# Table of mean nearest-neighbour distance and density for crystals of space group P-6m2

This table holds 11 crystals of space group P-6m2. For each one it gives the mean nearest-neighbour distance and density, as calculated with LDA in SIESTA.

```
crystal     mean nearest-neighbour distance (Å)  density (g/cm³)
Sc2GaInSe6                               2.6080             5.00
WTeSe                                    2.6319             9.88
ZrMoSe4                                  2.6071             6.41
InBN2                                    1.9334             5.60
GaInTe2                                  2.6597             5.89
Mg3ZnO4                                  1.9944             3.88
ZnHgS2                                   2.4365             6.35
TiReMo2Te8                               2.7162             8.13
In2CO                                    2.2221             7.07
PtRu3                                    2.6076            15.25
K2ZnHgAs2                                2.8379             5.18
```

In this table, the mean nearest-neighbour distance and the density show no clear relation.